Crystals that contain selenium: density, minimum direct gap and formation energy

Given below are density, minimum direct gap and formation energy of 10 crystals that contain selenium, as calculated with PBEsol+D3 using GPAW.

| crystal | structure | density (g/cm³) | minimum direct gap (eV) | formation energy (eV/atom) |
|---|---|---|---|---|
| Zn3Te2Se | I-4m2 | 5.8 | 1.1 | -0.4375 |
| GaIn5Se5S | P3m1 | 5.6 | 0.3 | -0.5170 |
| In4Se3S | P3m1 | 5.5 | 0.5 | -0.5220 |
| Ga3InSe4 | P3m1 | 5.4 | 0.5 | -0.5361 |
| Ga4Se3S | P3m1 | 4.9 | 0.9 | -0.6014 |
| KAuSeO6 | P312 | 5.2 | 1.5 | -0.6363 |
| ZnAlGaSe4 | I-4 | 5.0 | 1.9 | -0.7163 |
| Al2SeS | P-3m1 | 3.0 | 2.2 | -0.7826 |
| MgZn2Se3 | P3m1 | 4.7 | 1.5 | -0.8234 |
| Mg3Te2Se | I-4m2 | 3.8 | 2.2 | -0.9271 |

The formation energy ranges from -0.9271 eV/atom for Mg3Te2Se to -0.4375 eV/atom for Zn3Te2Se. A higher density mostly goes with a higher formation energy here.

Compare KAuSeO6 (density 5.2 g/cm³, formation energy -0.6363 eV/atom) with Ga4Se3S (density 4.9 g/cm³, formation energy -0.6014 eV/atom). KAuSeO6 has the higher density, yet the lower formation energy. The 3 crystals that contain indium have a mean formation energy of -0.5250 eV/atom, the others a mean of -0.7035 eV/atom.